Interlayer binding energy, band gap and mean nearest-neighbour distance of sheets that contain selenium

Here we turn to 9 sheets that contain selenium, whose interlayer binding energy, band gap and mean nearest-neighbour distance were calculated with PBE+D3(BJ). All calculations were made in VASP, and the table below sets out the results.

| crystal | form | binding energy of the two layers (J/m²) | band gap (eV) | mean nearest-neighbour distance (Å) |
|---|---|---|---|---|
| WSeS | parallel, S over Se | 0.3701 | 1.11 | 2.454 |
| MoSeS | turned 180°, S over Mo | 0.5233 | 0.88 | 2.446 |
| TaSeS | parallel, Se over S | 0.3756 | 0.00 | 2.512 |
| TiSeS | parallel, Se over S | 0.3466 | 0.00 | 2.452 |
| Sb2TeSeS | turned 180°, Te over Sb | 0.3834 | 0.32 | 2.855 |
| TaSe2 | turned 180°, Se over Ta | 0.5304 | 0.00 | 2.598 |
| NiPtSe2 | turned 180°, Se over Ni | 0.7043 | 0.00 | 2.372 |
| Sb2Te2Se | parallel, Se over Te | 0.2428 | 0.34 | 2.947 |
| WTeSe | turned 180°, Se over Te | 0.3903 | 0.83 | 2.606 |

A similar interlayer binding energy does not mean a similar band gap, as MoSeS and TaSe2 show. Their interlayer binding energy is 0.5233 J/m² and 0.5304 J/m², their band gap 0.88 eV and 0.00 eV. One looks in vain here for a clear link between the interlayer binding energy and the band gap.